# Crystals of three elements: band gaps

None of the numbers in this table were measured. They are the band gaps of 9 crystals of three elements, computed with evGW0@r2SCAN in VASP 6.6.1. Before these calculations, each structure was relaxed with another method, r2SCAN. The mean atomic mass was not computed in the calculations but derived from the formula.

```
crystal,band gap (eV),mean atomic mass (u)
MgTiO3 (R3c),6.06,24
ScTaO4 (C2/c),5.96,48
LiTaO3 (R3c),5.92,47
ZrHf3O8 (Cmmm),5.22,63
ZnCd3Te4 (P3m1),1.80,114
IrSbS (P2_13),1.73,115
GaIn6P7 (R3),1.53,70
IrSbSe (P2_13),1.46,131
IrSbTe (P2_13),0.85,147
```

Crystals with a higher mean atomic mass tend to have a smaller band gap. Compare ScTaO4 and LiTaO3: the mean atomic mass is higher for ScTaO4 (48 u, against 47 u), while the band gap is larger (5.96 eV, against 5.92 eV).